# Crystals that contain molybdenum: transverse speed of sound, Young's modulus and Poisson's ratio

The table below lists the transverse speed of sound, Young's modulus and Poisson's ratio of 17 crystals that contain molybdenum. I calculated all values with SevenNet-l3i5 in SevenNet.

| crystal | structure | transverse speed of sound (km/s) | Young's modulus (GPa) | Poisson's ratio |
|---|---|---|---|---|
| Cr3FeCoMoB4 | Pm | 4.178 | 335 | 0.309 |
| WMoN2 | P-3m1 | 3.149 | 327 | 0.330 |
| TiMo3CN3 | P3m1 | 3.696 | 289 | 0.340 |
| W2MoN3 | P-6m2 | 2.708 | 272 | 0.380 |
| TiMoN | C2 | 3.450 | 227 | 0.328 |
| MoSi2C3 | Imm2 | 4.016 | 204 | 0.365 |
| Zr2MoN3 | P-3m1 | 3.011 | 192 | 0.385 |
| Mo6C5 | C2/m | 2.860 | 191 | 0.373 |
| HfMoN2 | C2/m | 2.521 | 190 | 0.328 |
| Mo3AsP2 | R32 | 2.984 | 184 | 0.337 |
| TiMoSi2 | Pmn2_1 | 3.321 | 168 | 0.335 |
| NbMoN | P3m1 | 2.584 | 158 | 0.379 |
| NiMo | P2/m | 2.167 | 128 | 0.410 |
| WMoO6 | P2_1 | 3.005 | 112 | 0.149 |
| Ta3Mo2 | Fmmm | 1.488 | 89 | 0.430 |
| MoSnTe2S2 | Imm2 | 1.116 | 17 | 0.324 |
| Rb4MoS4 | P-43m | 1.036 | 9 | 0.329 |

I see a general tendency for the Young's modulus to be higher when the transverse speed of sound is higher. It is a tendency, not a law. The tendency does not hold for TiMoSi2 compared with W2MoN3. Although the transverse speed of sound of TiMoSi2 is higher (3.321 km/s against 2.708 km/s), its Young's modulus, 168 GPa, is lower than the 272 GPa of W2MoN3. Averaging the Young's modulus gives 236 GPa for the 7 crystals that contain nitrogen and 144 GPa for all the others.